### Crystals that contain ruthenium: formation energy and maximum atomic spin moment

Take 18 crystals that contain ruthenium. Their formation energy and maximum atomic spin moment were worked out with PBEsol in GPAW 26.7.0, and that is what the table shows.

| crystal | structure | formation energy (eV/atom) | max. spin moment of an atom (μB) |
|---|---|---|---|
| Co3Cu2Ru | Pmmm | 0.2290 | 1.677 |
| BaRu2PbO6 | I-42m | −1.4109 | 1.090 |
| Co2NiCu2Ru3 | C222 | 0.2251 | 1.001 |
| Ba2TiRuO6 | P4/mmm | −2.5246 | 0.231 |
| Co2Pt3Ru2Si2Ge2 | P3m1 | −0.2248 | 1.363 |
| MnCo2Ni2Ru5 | P4/mmm | 0.2779 | 2.429 |
| CoRu | P2/m | 0.1618 | 0.753 |
| CoRu | CsCl type | 0.3575 | 1.296 |
| TiV2RuO6 | R3 | −2.1361 | 1.613 |
| Ti2Nb2CoRu3 | Fmmm | −0.3886 | 1.382 |
| AgRu | P4/mmm | 0.6558 | 0.001 |
| CaRuO3 | cubic perovskite | −1.7534 | 1.008 |
| NbRuBr2N2 | P-6m2 | 0.0254 | 2.585 |
| Ba2SrRuO6 | R-3 | −2.1789 | 1.250 |
| MgRu2 | cubic Laves | 0.2292 | 0.421 |
| CoRu | Pm | 0.1689 | 1.419 |
| FeCo6RuSi8 | R3 | −0.6680 | 0.421 |
| Ba3Mn2RuO9 | R3m | −2.1449 | 2.484 |

As far as this table goes, the formation energy and the maximum atomic spin moment have no clear connection. Co3Cu2Ru and MgRu2 have nearly the same formation energy, 0.2290 eV/atom and 0.2292 eV/atom, yet their maximum atomic spin moments are clearly apart, at 1.677 μB and 0.421 μB.

The 6 crystals that contain oxygen have a mean formation energy of −2.0248 eV/atom, while the others average 0.0874 eV/atom. Of all the crystals here, the formation energy is highest for AgRu (0.6558 eV/atom) and lowest for Ba2TiRuO6 (−2.5246 eV/atom).